**Calculated values of ionisation energy and minimum direct gap for films with (10-10) faces**

I ran PBEsol calculations in Quantum ESPRESSO 7.5 for 11 films with (10-10) faces, and the table gives the ionisation energy and minimum direct gap that came out of them.

| crystal | crystal structure | film | ionisation energy (eV) | minimum direct gap (eV) |
|---|---|---|---|---|
| Li2ZrF6(10-10) | P-31m | 8.6 Å | 8.8 | 6.88 |
| SrCa2F6(10-10) | P-3m1 | 13.6 Å | 7.1 | 5.87 |
| BaCl2(10-10) | P-62m | 6.9 Å | 7.5 | 5.25 |
| CsRbCl2(10-10) | P-3m1 | 16.0 Å | 6.3 | 4.58 |
| MgO(10-10) | P6_3/mmc | 15.1 Å | 5.3 | 3.10 |
| Ge(10-10) | R-3 | 3.6 Å, H-capped | 5.4 | 2.21 |
| CdS(10-10) | wurtzite | 3.6 Å | 5.7 | 1.95 |
| AlGaCu2O4(10-10) | P-3m1 | 12.6 Å | 5.0 | 1.44 |
| CdTe(10-10) | wurtzite | 15.9 Å | 5.3 | 1.10 |
| InP(10-10) | wurtzite | 10.8 Å | 5.2 | 1.02 |
| Sc2InN3(10-10) | P-3m1 | 8.4 Å | 3.7 | 0.32 |

The ionisation energy ranges from 3.7 eV for Sc2InN3(10-10) to 8.8 eV for Li2ZrF6(10-10). On the whole, the ionisation energy is higher where the minimum direct gap is larger, though not in every case. The tendency does not hold for MgO(10-10) and CdS(10-10). The minimum direct gap of MgO(10-10) is 3.10 eV and that of CdS(10-10) is 1.95 eV, but the ionisation energy of MgO(10-10), 5.3 eV, is lower than the 5.7 eV of CdS(10-10).